The table lists the density and volume per atom of 12 crystals that contain nitrogen, calculated with HSE06 in the unnamed plane-wave code. No calculation is involved in the mean atomic mass, which is determined by the formula.

| crystal | mean atomic mass (u) | density (g/cm³) | volume per atom (Å³) |
|---|---|---|---|
| WMoN (Imma) | 97.93 | 13.6 | 11.951 |
| Nb2V2CN3 (P4mm) | 42.72 | 7.3 | 9.716 |
| Ti4CN3 (Cmmm) | 30.69 | 5.4 | 9.462 |
| Lu2BiN (P4/nmm) | 143.23 | 10.8 | 22.026 |
| CuAg2C3S3N3 (Cm) | 37.79 | 2.9 | 21.532 |
| Hf3Ta5N8 (Amm2) | 97.02 | 14.8 | 10.851 |
| TaRuN (P4/nmm) | 98.68 | 13.9 | 11.799 |
| TaCd2N3 (C2/m) | 74.63 | 9.9 | 12.507 |
| Hf4CN3 (Cmmm) | 96.00 | 13.5 | 11.796 |
| ScAlN2 (Cmmm) | 24.99 | 3.2 | 12.796 |
| VMoN2 (P312) | 43.73 | 8.0 | 9.075 |
| Zr2AlN (R-3m) | 55.86 | 5.7 | 16.248 |

The mean atomic mass is mostly higher where the density is higher, though not in every case. The tendency does not hold for Hf3Ta5N8 and Lu2BiN. Although Hf3Ta5N8 has the higher density, 14.8 g/cm³ compared with 10.8 g/cm³, its mean atomic mass of 97.02 u is lower than the 143.23 u of Lu2BiN. The volume per atom of Lu2BiN is 22.026 Å³, against 10.851 Å³ for Hf3Ta5N8. This is why Lu2BiN is less dense than Hf3Ta5N8 even though its mean atomic mass is higher. For the 3 crystals that contain tantalum, the mean density is 12.9 g/cm³. For the remaining crystals it is 7.8 g/cm³.